For 13 manganese-doped crystals, the maximum gap near the Fermi level and maximum atomic spin moment were calculated with r2SCAN+rVV10 using the unnamed plane-wave code, and the results are collected in the table below.

| crystal | crystal structure | defect | max. gap near the Fermi level (eV) | max. spin moment of an atom (μB) |
|---|---|---|---|---|
| RuP2 | Pnnm | Mn-doped, cell of 24 atoms | 0.224 | 1.2 |
| ZrO2 | P2_1/c | Mn-doped, cell of 24 atoms | 2.314 | 2.6 |
| SnS2 | P6_3mc | Mn-doped, cell of 54 atoms | 1.219 | 3.2 |
| GaN | zinc blende | Mn-doped, cell of 32 atoms | 1.075 | 3.5 |
| In2Si2O7 | C2/m | Mn-doped, cell of 33 atoms | 1.234 | 3.5 |
| Cu2AgPS4 | I-42m | Mn-doped, cell of 32 atoms | 0.983 | 3.7 |
| CrCuS2 | R3m | Mn-doped, cell of 28 atoms | 0.524 | 3.9 |
| BiFeO3 | R3c | Mn-doped, cell of 30 atoms | 0.831 | 3.9 |
| CrF2 | P2_1/c | Mn-doped, −1.2% biaxial strain in the (100) plane, cell of 36 atoms | 1.315 | 4.2 |
| MgZnCd2S4 | P3m1 | Mn-doped, cell of 32 atoms | 1.874 | 4.2 |
| Cu2ZnSnS4 | I-4 | Mn-doped, cell of 32 atoms | 0.434 | 4.2 |
| CdSe | wurtzite | Mn-doped, cell of 36 atoms | 0.997 | 4.4 |
| MgSe | zinc blende | Mn-doped, cell of 54 atoms | 2.866 | 4.5 |

For the crystals considered here, the maximum gap near the Fermi level and the maximum atomic spin moment vary largely independently of each other. Averaged over the 3 crystals that contain copper, the maximum gap near the Fermi level is 0.647 eV. For the others, the mean is 1.395 eV. Of the crystals in the table, Mn-doped MgSe has the largest maximum gap near the Fermi level (2.866 eV) and Mn-doped RuP2 the smallest (0.224 eV).